Listed below are 11 crystals of 5 elements with their Poisson's ratio, bulk modulus and Debye temperature, as obtained from Stillinger-Weber calculations in LAMMPS.

| crystal | Poisson's ratio | bulk modulus (GPa) | elastic Debye temperature (K) |
|---|---|---|---|
| Zn6Cd6TeSe2S9 (P31m) | 0.28 | 73.2 | 321.81 |
| Zn4Cd2Te2SeS3 (Cm) | 0.31 | 72.2 | 284.90 |
| ZnCd3TeSe2S (Cm) | 0.27 | 57.2 | 258.75 |
| ZnCd3Te2SeS (Pmm2) | 0.29 | 53.2 | 237.04 |
| ZnCd3Te2SeS (Cm) | 0.29 | 53.6 | 235.29 |
| Zn2CdHgTe2Se2 (Pm) | 0.31 | 53.8 | 210.71 |
| Cd3Hg3Te2SeS3 (P31m) | 0.31 | 54.0 | 201.84 |
| Zn3Cd6HgTe8Se2 (C2) | 0.31 | 47.6 | 197.64 |
| Cd3Hg3Te3SeS2 (Cm) | 0.32 | 49.7 | 186.26 |
| Cd5Hg3Te6SeS (P1) | 0.31 | 45.3 | 180.69 |
| CdHg5Te2Se2S2 (C2) | 0.34 | 50.7 | 170.33 |

A tendency is seen for the bulk modulus to be higher where the Debye temperature is higher. An exception to this tendency is ZnCd3Te2SeS (Pmm2): its Debye temperature is higher than that of Cd3Hg3Te2SeS3 (237.04 K against 201.84 K), yet its bulk modulus is lower (53.2 GPa against 54.0 GPa). The average Debye temperature differs between the 6 crystals that contain mercury (191.25 K) and the rest of the table (267.56 K).